The table below lists the elastic constant C12, elastic constant C44 and elastic constant C33 of 18 crystals of space group P3m1, calculated with PBEsol in VASP.

```
crystal,C12 (GPa),C44 (GPa),C33 (GPa)
GaBN2,163,126.37,688
HfWC,163,105.00,476
Ti2Co2NiSi4,148,98.68,254
GaB2SbP2,56,72.89,261
AlGaCO,153,68.62,103
CaGeBH,37,62.51,112
InBPN,71,48.85,372
Si2Pb,37,29.52,115
MgZn2AsP,55,27.72,134
AlIn5As3N3,57,26.21,160
GaInSbAs,38,21.71,113
Zn3Cd3SeS5,52,18.87,120
Sc3GaAs4,83,15.38,106
BeCd2Te3,31,15.29,90
ZnPbAsP,42,14.50,113
Hg3TeS2,41,11.42,84
Hg4TeS3,46,10.97,86
AlAgTe2,42,10.92,125
```

The elastic constant C44 ranges from 10.92 GPa for AlAgTe2 to 126.37 GPa for GaBN2. In this set, a higher elastic constant C44 generally comes with a higher elastic constant C33, although the relation is not strict. Compare AlGaCO and AlAgTe2. The elastic constant C44 of AlGaCO (68.62 GPa) is higher than that of AlAgTe2 (10.92 GPa), but the elastic constant C33 of AlGaCO (103 GPa) is lower than that of AlAgTe2 (125 GPa). The 4 crystals that contain boron have a mean elastic constant C44 of 77.66 GPa, compared with 33.91 GPa for the rest.